We calculate the formation energy, effective electron mass and effective hole mass of 13 crystals of space group C2/m with r2SCAN+rVV10, running VASP, and collect the results in this table.

```
crystal      formation energy (eV/atom)  electron mass (mₑ)  hole mass (mₑ)
GeSnSb4Te8                        -0.14                0.10           0.082
Pb2OF2                            -2.04                0.59           0.770
TiPtS4                            -0.97                0.43           0.836
HfPtS4                            -1.11                0.40           1.042
Cd3Bi2S2Cl8                       -1.10                0.79           1.768
PtSnS4                            -0.56                0.44           0.532
Ge2OF2                            -1.86                1.31           0.871
PdAs6H12O4                        -0.25                1.35           1.597
B2PN                              -0.34                0.28           0.611
Bi4Sb2Te8S                        -0.24                0.12           0.163
SnBiSbTe4                         -0.23                0.16           0.156
Zn3Bi2S2Cl8                       -1.10                0.76           1.581
GeBiSbTe4                         -0.15                0.11           0.108
```

Pb2OF2 shows the lowest formation energy (-2.04 eV/atom), while GeSnSb4Te8 shows the highest (-0.14 eV/atom). A larger effective electron mass generally goes with a lower formation energy in this table. The tendency does not hold for PdAs6H12O4 and HfPtS4. Although PdAs6H12O4 has a larger effective electron mass (1.35 mₑ, against 0.40 mₑ for HfPtS4), its formation energy of -0.25 eV/atom is higher than the -1.11 eV/atom of HfPtS4. The mean formation energy is -0.19 eV/atom among the 4 crystals that contain antimony and -1.04 eV/atom among the others.